### Calculated change in volume per atom, distance to the site's neighbours and gap between filled and empty levels for point defects in crystals that contain sulfur

Listed are 9 point defects in crystals that contain sulfur. For each, change in volume per atom, distance to the site's neighbours and gap between filled and empty levels were calculated with HSE06+D3(BJ), using the unnamed code.

```
crystal,crystal structure,defect,change in volume (%),mean distance to neighbours (Å),gap between filled and empty levels (eV)
SnS2,R-3m,"Rh-doped, cell of 36 atoms",-2.549,2.3652,0.26
GeS2,P4_2/nmc,"Sn-doped, cell of 24 atoms",2.165,2.3785,2.32
SiS2,P2_1/c,25% In,2.565,2.4764,1.04
S,P3_221,"Li-doped, cell of 27 atoms",-1.786,2.5017,0.95
NbS3,P-1,"Zr-doped, cell of 32 atoms",-0.674,2.5719,0.00
Hf2PtS6,P-3m1,"As-doped, cell of 36 atoms",-0.665,2.6422,0.00
TiS2,CdI2 type,"Sb-doped, cell of 27 atoms",-0.384,2.7936,0.00
HfS3,P2_1/m,"I-doped, cell of 32 atoms",0.829,2.8579,0.00
Bi3Te2S,P-3m1,"Sb-doped, cell of 36 atoms",-0.390,3.0501,0.08
```

A larger gap between filled and empty levels mostly goes with a smaller distance to the site's neighbours. Sb-doped Bi3Te2S and Zr-doped NbS3 do not follow this tendency. The gap between filled and empty levels of Sb-doped Bi3Te2S is larger (0.08 eV vs. 0.00 eV), yet its distance to the site's neighbours is larger than that of Zr-doped NbS3 (3.0501 Å vs. 2.5719 Å).